**Work function and density of states near the Fermi level of films with (100) faces**

For 18 films with (100) faces, the table gives the work function and density of states near the Fermi level as calculated with LDA in SIESTA. A relaxation with PBE provides the crystal structures used here.

| crystal | crystal structure | film | work function (eV) | DOS within 0.2 eV of the Fermi level (states/eV per atom) |
|---|---|---|---|---|
| NaMnP(100) | P4/nmm | 9.4 Å | 3.08 | 0.6 |
| Li9Al4(100) | P-1 | 13.0 Å | 3.39 | 0.4 |
| Hf2AlNi2(100) | P4/mbm | 10.5 Å | 3.51 | 0.8 |
| MgZr2TiBi2(100) | Immm | 8.3 Å | 3.76 | 1.0 |
| MnCoSi(100) | Pnma | 8.6 Å | 3.96 | 0.8 |
| TiSiGe(100) | Fdd2 | 3.7 Å | 4.06 | 0.6 |
| Fe2CoNi(100) | Imm2 | 6.2 Å | 4.24 | 1.0 |
| NiCu2(100) | C2/m | 11.4 Å | 4.38 | 1.0 |
| InAg3Sn2(100) | – | 7 Å, Sn at the surface | 4.38 | 0.6 |
| HfCoNiSi2(100) | I-4m2 | 3.7 Å | 4.43 | 0.6 |
| Ga3Co(100) | P4_2/mnm | 15.7 Å | 4.55 | 0.5 |
| CrGeTe2(100) | Pnnm | 10.2 Å | 4.65 | 0.3 |
| Fe3Ni2Pt(100) | Cmmm | 5.5 Å | 4.74 | 1.1 |
| WSiGe(100) | I4mm | 4.9 Å | 4.83 | 0.5 |
| TaNi3(100) | Pmmn | 8.5 Å | 4.88 | 0.7 |
| MnP(100) | – | 8 Å, P at the surface | 4.94 | 0.9 |
| Ni3Pt(100) | C2/m | 8.5 Å | 5.37 | 1.8 |
| PtIrO4(100) | P-42_1m | 6.9 Å | 6.80 | 0.8 |

We find no clear connection between the density of states near the Fermi level and the work function of these crystals. Of all crystals listed, PtIrO4(100) shows the largest work function, at 6.80 eV, while NaMnP(100) shows the smallest, at 3.08 eV.